## Computed values for crystals that contain cadmium: band gaps

The table below lists the calculated band gaps of 19 crystals that contain cadmium, obtained with AM05 in Quantum ESPRESSO. The structures used here come from a prior relaxation with PBEsol. The mean atomic mass is not a calculated result but follows directly from the chemical formula.

| crystal | structure | band gap (eV) | mean atomic mass (u) |
|---|---|---|---|
| HfCd2 | cubic Laves | 0.000 | 134 |
| Cd3Pd3Bi2 | Pm | 0.000 | 134 |
| Cd4Pb2Te3Se3 | P3m1 | 0.447 | 124 |
| Cd3Pd3Sb2 | Pm | 0.000 | 113 |
| Cd3Te2Se | P3m1 | 0.322 | 112 |
| CdAg3 | P6_3/mmc | 0.000 | 109 |
| MnZnCdTe3 | Imm2 | 0.310 | 103 |
| CdHg2S3 | I-4m2 | 0.000 | 102 |
| Cd3SnO | Pm-3m | 0.000 | 94 |
| In2CdSe4 | I-4 | 0.950 | 94 |
| MnZnCdSe3 | Imm2 | 0.273 | 78 |
| Zn2CdSeS2 | I-4m2 | 1.294 | 64 |
| Mg2Cd2TeS3 | Pm | 1.182 | 62 |
| Zn2CdS3 | I-4m2 | 1.601 | 57 |
| MnZnCdS3 | Imm2 | 0.600 | 55 |
| GaInCdO4 | R3m | 0.676 | 52 |
| CdTiO3 | R-3 | 2.994 | 42 |
| Al3InCd2O8 | Cm | 1.218 | 39 |
| MgGa4CdO8 | F-43m | 2.303 | 39 |

Looking down the table, the crystals with a larger band gap mostly show a lower mean atomic mass. Not every crystal follows this pattern. Compare Cd4Pb2Te3Se3 and Cd3SnO, whose band gap values are 0.447 eV and 0.000 eV, respectively. Although the band gap of Cd4Pb2Te3Se3 is larger, its mean atomic mass (124 u) is higher than that of Cd3SnO (94 u). When a single element is replaced by the next heavier member of its group, the band gap does not change in one direction (MnZnCdS3 0.600 eV, MnZnCdSe3 0.273 eV, MnZnCdTe3 0.310 eV).